## Tungsten-doped crystals: change in volume per atom, density of states near the Fermi level, substitution energy and distance to the site's neighbours

The table below lists 10 tungsten-doped crystals with their change in volume per atom, density of states near the Fermi level, substitution energy and distance to the site's neighbours. All values were calculated with PBEsol in the unnamed plane-wave code.

| crystal | crystal structure | defect | change in volume (%) | DOS within 0.4 eV of the Fermi level (states/eV per atom) | substitution energy (eV) | mean distance to neighbours (Å) |
|---|---|---|---|---|---|---|
| TiTaNb2C4 | P2/m | W-doped, cell of 32 atoms | -0.537 | 0.3 | 1.49 | 2.1791 |
| Ta2NbP3 | Amm2 | W-doped, cell of 30 atoms | -0.654 | 0.2 | 0.80 | 2.4887 |
| VB2 | P6/mmm | W-doped, cell of 24 atoms | 1.825 | 0.4 | 1.81 | 2.3210 |
| Hf2TiVSi4 | Pm | W-doped, cell of 32 atoms | 0.158 | 0.5 | 0.70 | 2.6511 |
| V3Co | Pm-3n | W-doped, cell of 32 atoms | 0.867 | 1.1 | 0.44 | 2.6952 |
| PtMo3 | Pm-3n | W-doped, cell of 32 atoms | 0.082 | 1.0 | 0.13 | 2.8824 |
| TiTaC2 | Pmmn | W-doped, cell of 32 atoms | 0.088 | 0.3 | 1.88 | 2.1860 |
| Co | fcc | W-doped, cell of 27 atoms | 1.295 | 1.2 | 0.46 | 2.4949 |
| TaNb2C3 | P2/m | W-doped, cell of 24 atoms | -0.622 | 0.3 | 1.63 | 2.2007 |
| Re | hcp | W-doped, cell of 36 atoms | 0.267 | 0.8 | 0.54 | 2.7625 |

Among these crystals, W-doped PtMo3 has the largest distance to the site's neighbours (2.8824 Å) and W-doped TiTaNb2C4 the smallest (2.1791 Å). Crystals with a higher substitution energy tend to have a smaller distance to the site's neighbours, though not in every case. The tendency does not hold for W-doped VB2 and W-doped TiTaNb2C4. The substitution energy of W-doped VB2 is 1.81 eV and that of W-doped TiTaNb2C4 is 1.49 eV, but the distance to the site's neighbours of W-doped VB2 (2.3210 Å) is larger than that of W-doped TiTaNb2C4 (2.1791 Å). The mean distance to the site's neighbours is 2.1886 Å for the 3 crystals that contain carbon and 2.6137 Å for all others. The defect energies are for neutral defects, with atoms exchanged with the pure elements.